The values in this table come from HSE06@PBE calculations in GPAW and cover the electron affinity, band gap and ionisation energy of 10 films that contain zirconium. Before these calculations, we relax all crystal structures with PBEsol.

```
crystal        crystal structure                    film  electron affinity (eV)  band gap (eV)  ionisation energy (eV)
ZrSiC2(11-20)             P6_3mc                   6.7 Å                    2.31          1.644                    3.95
BaZrS3(001)                 Pnma                   3.5 Å                    3.40          1.902                    5.31
ZrSO(001)                  P2_13                   8.5 Å                    2.27          3.257                    5.52
MgZr2O5(001)                Cmcm                  10.4 Å                    1.30          5.322                    6.62
ZrSiO4(110)                F-43m                   8.8 Å                    4.30          2.864                    7.17
Zr2SO3(100)                    –  10 Å, S at the surface                    4.66          2.540                    7.20
ZrHfS4(010)               P2_1/c                   6.3 Å                    4.08          3.278                    7.35
ZrO2(001)                 rutile                   6.5 Å                    1.78          5.933                    7.71
ZrHfO4(010)               P2_1/c                   7.3 Å                    3.09          5.598                    8.69
ZrGeO4(010)                 Cmmm                   6.7 Å                    5.15          3.690                    8.84
```

The largest band gap belongs to ZrO2(001) (5.933 eV), the smallest to ZrSiC2(11-20) (1.644 eV). A higher ionisation energy tends to go with a larger band gap in this table. The tendency does not hold between Zr2SO3(100) and ZrSO(001): the ionisation energy is 7.20 eV for Zr2SO3(100) and 5.52 eV for ZrSO(001), but the band gap is 2.540 eV for Zr2SO3(100) and 3.257 eV for ZrSO(001), so Zr2SO3(100) has the smaller band gap.